**C-axis thermal expansion coefficient at 300 K and density of crystals that contain platinum, a worked exercise**

We begin with a table of 18 crystals that contain platinum, giving the c-axis thermal expansion coefficient at 300 K and density of each as calculated with PET-OMAD-S in the program UPET 0.3.1.

| crystal | structure | c-axis thermal expansion coefficient at 300 K (×10⁻⁶/K) | density (g/cm³) |
|---|---|---|---|
| AgPt | P-3m1 | 13 | 16.1 |
| PtRu2 | CdI2 type | 6 | 15.8 |
| CaPt5 | P6/mmm | 4 | 15.8 |
| Hg2Pt | P4/mmm | 2 | 15.2 |
| PtPb | NiAs type | 2 | 15.2 |
| PtBi | NiAs type | -6 | 14.9 |
| VPt | P4/mmm | 9 | 14.9 |
| PtSn | NiAs type | 4 | 13.0 |
| LiPt | WC type | 9 | 12.5 |
| MgPt | WC type | 13 | 11.4 |
| CuPtSb2 | P-3m1 | 5 | 10.5 |
| PtS | P4_2/mmc | 9 | 10.3 |
| Al2CuPt | P-6m2 | 16 | 9.2 |
| Al3Pt | P-6m2 | -7 | 7.4 |
| Rb2PtC2 | P-3m1 | -5 | 5.1 |
| K2PtBr4 | P4/mmm | 123 | 4.2 |
| K2PtC2 | P-3m1 | -4 | 4.2 |
| K2PtCl4 | P4/mmm | 77 | 3.5 |

Looking down the c-axis thermal expansion coefficient at 300 K column, the values run from -7 ×10⁻⁶/K for Al3Pt up to 123 ×10⁻⁶/K for K2PtBr4. In this table there is no clear relation between the density and the c-axis thermal expansion coefficient at 300 K. Splitting the table, the mean c-axis thermal expansion coefficient at 300 K is 65 ×10⁻⁶/K for the 3 crystals that contain potassium and 5 ×10⁻⁶/K for the remaining ones.